## Computed density and volume per atom for crystals of space group Cmcm

For 13 crystals of space group Cmcm, the table gives the density and volume per atom as calculated with PBE in VASP 6.6.1. We take the mean atomic mass from the formula, so it does not depend on the calculations. Because PBE usually gives slightly larger volumes than measured, the densities it yields are slightly too low.

```
crystal,mean atomic mass (u),density (g/cm³),volume per atom (Å³)
Pt,195,19.90,16.28
Ru,101,11.17,15.03
DyAgH2,68,8.32,13.59
Cu4Sn3,87,7.98,18.14
InSb,118,6.45,30.48
BaMo,117,5.89,32.89
InSb2,119,5.78,34.29
InP,73,5.37,22.54
LaAl3Ag,66,5.13,21.23
Mg2O3,19,3.16,10.16
BP,21,2.60,13.33
AlB2N3,15,2.36,10.63
Be,9,1.89,7.91
```

- In most cases, the crystal with the larger volume per atom also has the higher mean atomic mass.
- BaMo departs from this trend: its volume per atom is larger than that of Pt (32.89 Å³ against 16.28 Å³), yet its mean atomic mass is lower (117 u against 195 u).
- LaAl3Ag also departs from the trend. It has the larger volume per atom (21.23 Å³ against 15.03 Å³ for Ru), yet its mean atomic mass is lower (66 u against 101 u).
- The largest volume per atom belongs to InSb2, with 34.29 Å³. At the other end, the volume per atom of Be is smallest, with 7.91 Å³.
- Averaged over the 3 crystals that contain indium, the volume per atom is 29.10 Å³, compared with 15.92 Å³ for the rest.